### A table of mean nearest-neighbour distance, formation energy and density for crystals that contain hydrogen

What the table holds is the mean nearest-neighbour distance, formation energy and density of 11 crystals that contain hydrogen, and every value comes from a MACE-MPA-0 calculation run in MACE.

<table>
<tr><th>crystal</th><th>mean nearest-neighbour distance (Å)</th><th>formation energy (eV/atom)</th><th>density (g/cm³)</th></tr>
<tr><td>LuH2 (fluorite)</td><td>2.17</td><td>-0.757</td><td>9.35</td></tr>
<tr><td>BaInCuH6 (F-43m)</td><td>1.95</td><td>-0.100</td><td>4.55</td></tr>
<tr><td>KYMgH6 (P3m1)</td><td>2.03</td><td>-0.306</td><td>2.69</td></tr>
<tr><td>MgH2SeO5 (C2/c)</td><td>1.49</td><td>-1.494</td><td>3.03</td></tr>
<tr><td>GaHO2 (Pmn2_1)</td><td>1.39</td><td>-1.709</td><td>5.19</td></tr>
<tr><td>K2Na2H3Cl (I4/mmm)</td><td>2.58</td><td>-0.597</td><td>1.49</td></tr>
<tr><td>AlHO2 (Pnma)</td><td>1.39</td><td>-2.458</td><td>3.27</td></tr>
<tr><td>ZrTeH2O6 (R-3)</td><td>1.59</td><td>-1.605</td><td>5.47</td></tr>
<tr><td>CaH2 (Pnma)</td><td>2.30</td><td>-0.643</td><td>1.94</td></tr>
<tr><td>Mg2AgH3O (P4/mmm)</td><td>2.03</td><td>-0.572</td><td>3.57</td></tr>
<tr><td>DyH3O3 (P6_3/m)</td><td>1.18</td><td>-2.118</td><td>5.73</td></tr>
</table>

On the whole, formation energy and mean nearest-neighbour distance go up together, in the sense that crystals whose formation energy is higher mostly have a larger mean nearest-neighbour distance. Take BaInCuH6 and CaH2, though. The formation energy of BaInCuH6 is higher, -0.100 eV/atom to -0.643 eV/atom, but its mean nearest-neighbour distance, at 1.95 Å, is smaller than the 2.30 Å of CaH2. If you put KYMgH6 next to K2Na2H3Cl, you see the tendency fail again. The formation energy of KYMgH6 is higher (-0.306 eV/atom against -0.597 eV/atom), but its mean nearest-neighbour distance (2.03 Å) is smaller than that of K2Na2H3Cl (2.58 Å). If we look down the formation energy column, BaInCuH6 has the highest formation energy, -0.100 eV/atom, while AlHO2 has the lowest formation energy, -2.458 eV/atom.